**Data brief: density and volume per atom of elemental crystals**

Each row is one of 15 elemental crystals. The columns give density and volume per atom. Every value was calculated with PBE, using the unnamed code.

```
crystal  structure  density (g/cm³)  volume per atom (Å³)
K             Cmmm              0.6                100.46
Pt        I4_1/amd             18.9                 17.15
Br             hcp              4.6                 28.70
Rb              P1              1.5                 94.92
Sb             R32              5.9                 34.43
Si         diamond              2.3                 20.46
P              R-3              2.6                 19.84
Mn             hcp              8.5                 10.71
Ba             hcp              3.7                 61.24
Sb           Im-3m              5.7                 35.18
As        P4_2/mmc              2.5                 49.12
Pd            C2/m             11.5                 15.30
Si             R32              2.1                 22.12
Ba           Pm-3n              3.5                 64.53
Ag            R-3m             10.0                 17.96
```

The density and the volume per atom tend to move in opposite directions. Crystals with a higher density mostly have a smaller volume per atom. The trend fails for Ba (hcp) and Si (R32). By density, Ba (hcp) is ahead: 3.7 g/cm³ against 2.1 g/cm³. By volume per atom, the result is larger for Ba (hcp): 61.24 Å³ against 22.12 Å³. Ba (hcp) is the denser crystal. Its volume per atom is larger than that of Si (R32). The cause is atomic mass. Ba (hcp) averages 137.33 u per atom, Si (R32) only 28.09 u. Density follows from mean atomic mass over volume per atom. For volume per atom, K leads with 100.46 Å³. Mn comes last with 10.71 Å³.